**The band gaps of crystals that contain iodine**

For 9 crystals that contain iodine, the band gaps were calculated with LDA in Quantum ESPRESSO, and the results are collected in the following table. The crystal structures had been relaxed beforehand with r2SCAN+D3(BJ). No calculation enters the mean atomic mass, which is fixed by the formula of each crystal.

| crystal | structure | mean atomic mass (u) | band gap (eV) |
|---|---|---|---|
| La2GeI2 | R-3m | 121 | 0.3 |
| SbAsI3Cl3 | P3 | 85 | 2.4 |
| Mg3ICl5 | P31m | 42 | 4.4 |
| SI2 | rutile | 95 | 0.9 |
| GaAuIN | R3m | 102 | 0.0 |
| MgI2 | CdI2 type | 93 | 3.4 |
| Mg3I5Cl | P31m | 83 | 3.4 |
| MgZnI4 | P2/m | 100 | 1.8 |
| SI | Aea2 | 79 | 1.1 |

The largest band gap in the table is found for Mg3ICl5 (4.4 eV), and the smallest band gap for GaAuIN (0.0 eV). As a rule, though not without exceptions, the crystals with the higher mean atomic masses are those with the smaller band gaps.

The tendency does not hold for MgI2 and SI. Here MgI2 has the higher mean atomic mass (93 u, against 79 u for SI), but its band gap, 3.4 eV, is larger than the 1.1 eV found for SI. Although GaAuIN and MgZnI4 hardly differ in the mean atomic mass, at 102 u and 100 u, a clear difference is seen in the band gap, at 0.0 eV and 1.8 eV.